**Band gaps for a set of crystals that contain yttrium**

The table lists the band gaps of 13 crystals that contain yttrium, calculated with PBE0@PBE in GPAW. The calculations used structures previously relaxed with PBEsol. No calculation is involved in the mean atomic mass, which is determined by the formula.

| crystal | structure | mean atomic mass (u) | band gap (eV) |
|---|---|---|---|
| YAlO3 | cubic perovskite | 33 | 5.415 |
| Y3Al2GaIn2N8 | Cm | 46 | 3.093 |
| Y2MgGeO6 | P4/mmm | 37 | 5.313 |
| KYHf2S6 | Amm2 | 68 | 2.305 |
| Y2O3 | R-3c | 45 | 6.918 |
| Y2CdSe4 | P3m1 | 87 | 2.090 |
| YTaO4 | P2/c | 56 | 6.646 |
| Y2Si2O7 | C2/m | 31 | 7.481 |
| YAlO3 | Pnma | 33 | 8.395 |
| Y2TeSe2 | I-4m2 | 93 | 2.094 |
| YAlO3 | P6_3/mmc | 33 | 6.141 |
| YBi2ClO4 | P4/mmm | 76 | 3.050 |
| Ba2YTaF12 | C222 | 48 | 8.127 |

YAlO3 (Pnma) shows the largest band gap, 8.395 eV, while Y2CdSe4 shows the smallest band gap, 2.090 eV. Where the band gap is larger, the mean atomic mass is usually lower.

Ba2YTaF12 and YAlO3 (cubic perovskite) run against this tendency: Ba2YTaF12 has the larger band gap (8.127 eV against 5.415 eV), yet its mean atomic mass is higher (48 u against 33 u). Although Y3Al2GaIn2N8 and YBi2ClO4 differ little in band gap, with 3.093 eV and 3.050 eV, the mean atomic mass is 46 u for Y3Al2GaIn2N8 and 76 u for YBi2ClO4. Averaged over the 8 crystals that contain oxygen, the band gap is 6.170 eV, against 3.542 eV for the rest.